For 10 point defects in crystals that contain germanium, the density of states near the Fermi level, maximum shift of a host atom and defect formation energy were calculated with PBE using GPAW. The results are tabulated below.

| crystal | crystal structure | defect | DOS within 0.4 eV of the Fermi level (states/eV per atom) | max. shift of a host atom (Å) | defect formation energy (eV) |
|---|---|---|---|---|---|
| GePb3C2 | P3m1 | Pb vacancy (next to 3 C), cell of 23 atoms | 0.4 | 0.5 | 2.9 |
| Ge3Sn | P6_3mc | Sn interstitial, cell of 33 atoms | 0.2 | 2.6 | 2.3 |
| Ta10Si3Ge3 | Fmm2 | Ge vacancy (next to 1 Si and 8 Ta), cell of 31 atoms | 0.4 | 0.2 | 1.9 |
| SiGePbC | R3m | Si vacancy, cell of 27 atoms | 0.3 | 2.4 | 0.9 |
| Ge3C | P-4m2 | Ge vacancy (next to 2 C and 2 Ge), cell of 31 atoms | 0.2 | 0.5 | 0.8 |
| AlGeAsSe | P4/mmm | As-on-Ge antisite, cell of 32 atoms | 0.2 | 0.0 | 0.5 |
| NbGe3 | Pm-3n | Ge-on-Nb antisite, cell of 32 atoms | 0.8 | 0.1 | 0.4 |
| Si3Ge4C | P3m1 | Ge-on-Si antisite (site 3 of 3), cell of 32 atoms | 0.1 | 0.0 | 0.1 |
| Ge5Sn | P3m1 | Sn-on-Ge antisite (site 2 of 5), cell of 24 atoms | 0.1 | 0.1 | −0.1 |
| Ge2Sn | P3m1 | F interstitial, cell of 25 atoms | 0.1 | 0.0 | −2.0 |

Crystals with a higher defect formation energy mostly had a larger maximum shift of a host atom as well. The As-on-Ge antisite in AlGeAsSe (defect formation energy 0.5 eV, maximum shift of a host atom 0.0 Å) and the Sn-on-Ge antisite in Ge5Sn (defect formation energy −0.1 eV, maximum shift of a host atom 0.1 Å) did not fit: the crystal with the higher defect formation energy had the smaller maximum shift of a host atom.